Below are 16 point defects in crystals that contain tin. The change in volume per atom and distance to the site's neighbours shown for them are PET-OMat-S results from UPET 0.3.1.

```
crystal      crystal structure                                         defect  change in volume (%)  mean distance to neighbours (Å)
Si5Ge6Sn                  P3m1                                        16.7% C                  -9.1                             2.20
Si2GeSn                  P-4m2  25% Mg, +2% biaxial strain in the (001) plane                   1.2                             2.60
Si5Sn                     Imm2                     Sb-doped, cell of 30 atoms                   0.0                             2.63
Mg2CdSnSe4              P4/mmm                                       12.5% Cl                   1.3                             2.92
AuSn                 NiAs type                     Re-doped, cell of 32 atoms                  -1.1                             2.78
SiSn                        Cm                                       6.25% Ga                  -1.6                             2.51
MgSn2Pb3Se6               P3m1                                       16.7% Sb                  -0.4                             2.94
Si4Sn                     R-3m                      P-doped, cell of 30 atoms                  -0.1                             2.48
Si4GeSnC4                  R3m                                        8.33% B                   1.5                             2.00
Si5SnC6                     Cm                     Ga-doped, cell of 24 atoms                   1.8                             2.02
Sn2TeS3                   Ima2                                       16.7% Cl                   3.8                             2.86
Cu4SnP10                   R3m                                         10% Ge                   2.0                             2.35
CaSnO3                     R-3                     Se-doped, cell of 40 atoms                   3.6                             2.62
LiPd2Sn                Heusler                     Fe-doped, cell of 32 atoms                  -0.6                             2.72
Si5SnN8                     Pm                                        4.17% O                  -0.4                             1.77
MgSnN2                   P-6m2                      S-doped, cell of 32 atoms                   4.5                             2.44
```

For these crystals, the distance to the site's neighbours and the change in volume per atom show no clear link. Look at the 8 crystals that contain silicon. On average their distance to the site's neighbours is 2.28 Å. For the rest it is 2.70 Å. MgSn2Pb3Se6 with 16.7% Sb has the largest distance to the site's neighbours here, 2.94 Å. Si5SnN8 with 4.17% O has the smallest, 1.77 Å.